# Crystals of space group Pm-3m: longitudinal speed of sound, lattice parameter a and shear modulus

Here are longitudinal speed of sound, lattice parameter a and shear modulus of 10 crystals of space group Pm-3m. Every number comes from an LDA calculation in Quantum ESPRESSO 7.5.

```
crystal   longitudinal speed of sound (km/s)   a (Å)  shear modulus (GPa)
Ti3CdC                                 7.189  4.1489                113.2
Ca4SeO3                                6.933  5.0814                 62.9
Sr3SnTe4                               3.608  6.4702                 22.6
Y4As3P                                 5.522  5.6648                 59.9
Li4IBr3                                3.778  5.4557                 20.0
BaSr3O4                                5.577  5.1840                 55.4
Sr4TeS3                                4.726  6.0873                 32.3
Ba3CdF8                                4.608  5.8835                 26.5
LaB6                                   8.762  4.1029                140.9
Y4AsP3                                 6.010  5.5937                 63.5
```

Sorting by shear modulus roughly sorts by longitudinal speed of sound as well, with a higher shear modulus usually meaning a higher longitudinal speed of sound. Sr3SnTe4 goes against this: its shear modulus is higher than that of Li4IBr3 (22.6 GPa against 20.0 GPa), yet its longitudinal speed of sound is lower (3.608 km/s against 3.778 km/s). The shear modulus of LaB6 is the highest in the set (140.9 GPa), and that of Li4IBr3 is the lowest (20.0 GPa).